The table gives the electron affinity, minimum direct gap and ionisation energy calculated for 18 films that contain cadmium. The calculations were performed with VASP 6.6.1 at the HSE06 level. All calculations were performed on geometries previously relaxed with PBE.

```
crystal	crystal structure	film	electron affinity (eV)	minimum direct gap (eV)	ionisation energy (eV)
CdO(110)	zinc blende	7.3 Å	4.853	1.75	6.6
AlInCdO4(11-20)	R3m	8.4 Å	4.323	2.54	6.8
CdHgTeS(11-20)	P3m1	8.9 Å	4.257	1.79	6.0
CdHgTeSe(11-20)	R3m	9.1 Å	4.153	1.64	5.8
Cd2AsCl(11-20)	P3m1	9.0 Å	4.081	1.45	5.5
CdSe(110)	zinc blende	6.6 Å	3.884	2.34	6.2
CdHgS2(11-20)	R3m	4.2 Å	3.856	2.52	6.4
Cd2SeS(11-20)	R3m	6.4 Å	3.846	2.51	6.4
HgCdSe2(11-20)	P3m1	4.4 Å	3.730	2.53	6.3
MgCdS2(11-20)	P3m1	8.2 Å	3.505	3.50	7.0
Cd3TeSeS(11-20)	P3m1	4.4 Å	3.438	2.83	6.3
Cd5Te3Se2(010)	Cm	4.6 Å	3.373	2.70	6.1
CdTe(110)	zinc blende	4.7 Å	3.191	2.71	5.9
ZnCdTe2(11-20)	P3m1	4.5 Å	2.946	3.20	6.1
BaCd2As2(10-11)	P-3m1	10.6 Å	2.815	1.25	4.1
Cs2CdCl4(100)	I4/mmm	13.4 Å	2.614	4.61	6.9
Mg4CdO5(010)	Immm	8.8 Å	2.507	3.51	6.0
Cs2CdF4(001)	I4/mmm	22.3 Å	1.061	6.54	6.9
```

A larger electron affinity is generally accompanied by a smaller minimum direct gap, although the trend is not strict. This tendency does not hold for AlInCdO4(11-20) and BaCd2As2(10-11). Although AlInCdO4(11-20) has the larger electron affinity of the two (4.323 eV against 2.815 eV), its minimum direct gap, 2.54 eV, is larger than that of BaCd2As2(10-11), 1.25 eV.